The table below lists the band gap, effective electron mass, formation energy and volume per atom of 10 crystals that contain tantalum, all calculated with PBEsol in VASP 6.6.1. As a rule, PBEsol underestimates band gaps compared with measurement.

```
crystal             band gap (eV)  electron mass (mₑ)  formation energy (eV/atom)  volume per atom (Å³)
TaNbO4F2 (Pmmm)              1.15                 0.6                      -2.859                  15.1
LiTaSiO5 (C2/c)              3.79                 1.1                      -2.832                  12.0
TaTlF8 (Amm2)                1.59                 0.4                      -2.587                  13.7
TaNbMnO6 (P4_2nm)            0.55                 1.4                      -2.548                  11.6
CaTa4Sn3O14 (R-3m)           1.24                 0.9                      -2.512                  13.4
ScTaSn2O6 (Pmm2)             1.92                 0.3                      -2.401                  13.6
Ta2MnSnO8 (C2/m)             0.82                 0.7                      -2.210                  14.4
TaBi2SbO8 (Cm)               2.55                 1.0                      -1.876                  13.6
Ta2S5 (Pbam)                 0.56                 0.4                      -0.646                  25.5
TaNbS5 (P2/m)                0.46                 0.4                      -0.634                  25.6
```

Here the effective electron mass and the volume per atom tend to move in opposite directions. Check TaNbO4F2 and ScTaSn2O6 for yourself. TaNbO4F2 has the larger effective electron mass (0.6 mₑ, against 0.3 mₑ for ScTaSn2O6), yet its volume per atom (15.1 Å³) is larger than that of ScTaSn2O6 (13.6 Å³). In this set, no crystal has an effective electron mass above that of TaNbMnO6 (1.4 mₑ), and none has one below that of ScTaSn2O6 (0.3 mₑ). If we separate the 7 crystals that contain oxygen from the rest, the mean effective electron mass is 0.9 mₑ for the first group and 0.4 mₑ for the second.